Poisson's ratio and effective hole mass in crystals of three elements

The table lists the Poisson's ratio and effective hole mass of 11 crystals of three elements, all calculated with r2SCAN in VASP.

```
crystal           Poisson's ratio  hole mass (mₑ)
K3SF (Pm-3m)                0.256            1.10
K3SeF (Pm-3m)               0.242            0.93
Ba5Se4S (Immm)              0.254            0.55
CaMg2Sb2 (P-3m1)            0.225            0.24
Al2InAs3 (Imm2)             0.264            0.23
BeGeAs2 (I-42d)             0.200            0.19
AlB2Sb3 (Imm2)              0.208            0.18
AgInTe2 (I-42d)             0.345            0.14
GaAlSb2 (P3m1)              0.249            0.12
Pb2TeSe (P4/mmm)            0.257            0.11
AlGa2Sb3 (P3m1)             0.240            0.10
```

Knowing the effective hole mass of a crystal in this table tells us little about its Poisson's ratio. Of all entries, AgInTe2 shows the highest Poisson's ratio (0.345), while BeGeAs2 shows the lowest Poisson's ratio (0.200).